We computed the band gap and ionisation energy of 11 films that contain tellurium with PBE in CP2K. The values are listed below. The crystal structures used here had been relaxed beforehand with LDA.

```
crystal          crystal structure    film  band gap (eV)  ionisation energy (eV)
Sb4Te3Se3(010)                  Cm   6.2 Å           0.34                    4.34
ScIn3Te4(100)                I-42m  12.4 Å           0.40                    4.94
Ga2GeTe(11-20)                 R3m   8.3 Å           0.56                    4.58
MgSnTeS(11-20)                 R3m  10.1 Å           0.59                    4.39
CdSnTe2(11-20)                R-3m   4.3 Å           0.81                    4.83
Zr2TeSO2(100)                 P2_1   5.8 Å           0.99                    4.95
Pb2TeSe(11-20)                R-3m   4.4 Å           1.25                    4.60
Cd5Te4S(11-20)                 R3m   8.9 Å           1.57                    4.99
Cd3Te2Se(11-20)               P3m1   8.9 Å           1.58                    5.28
ZnCdTeSe(11-20)                R3m   8.4 Å           1.61                    5.34
CdHgTeS(11-20)                P3m1   4.3 Å           1.94                    5.44
```

At the two ends of the range in ionisation energy are CdHgTeS(11-20), with 5.44 eV, and Sb4Te3Se3(010), with 4.34 eV. In most cases, a larger band gap goes together with a higher ionisation energy.

MgSnTeS(11-20) is an exception to this trend: its band gap is larger than that of ScIn3Te4(100) (0.59 eV against 0.40 eV), yet its ionisation energy is lower (4.39 eV against 4.94 eV). The mean ionisation energy is 5.18 eV for the 5 crystals that contain cadmium and 4.63 eV for all other entries.